Computed values of effective hole mass and band gap for crystals that contain calcium

For each of 10 crystals that contain calcium, we calculated the effective hole mass and band gap with LDA, using SIESTA, and the results are collected in the table below. With LDA, calculated band gaps tend to come out smaller than the measured values.

| crystal | hole mass (mₑ) | band gap (eV) |
|---|---|---|
| Ba3CaZr4O12 (P-42m) | 4.15 | 3.40 |
| CaSeO4 (P6_222) | 2.81 | 2.94 |
| CaF2 (fluorite) | 1.79 | 7.35 |
| BaCaZr2O6 (I-42m) | 1.22 | 3.70 |
| Ca2ScTaO6 (Fm-3m) | 1.20 | 3.05 |
| SrCaAsI (Pmm2) | 0.85 | 0.67 |
| Ca2In2O5 (C2/c) | 0.67 | 1.04 |
| NaCaP (P-62m) | 0.42 | 1.24 |
| Ca3MgSe4 (Imm2) | 0.36 | 2.10 |
| CaP2C (R-3m) | 0.15 | 0.51 |

Crystals with a larger effective hole mass tend to have a larger band gap as well, although the trend is not strict. Look at SrCaAsI and Ca3MgSe4 to see that the rule is not strict: SrCaAsI has a larger effective hole mass (0.85 mₑ against 0.36 mₑ), but a smaller band gap (0.67 eV against 2.10 eV). At one end of the range is Ba3CaZr4O12, whose effective hole mass is largest in the table at 4.15 mₑ, and at the other end is CaP2C, whose effective hole mass is smallest, at 0.15 mₑ. The mean effective hole mass is 2.01 mₑ for the 5 crystals that contain oxygen and 0.71 mₑ for all other crystals in the table.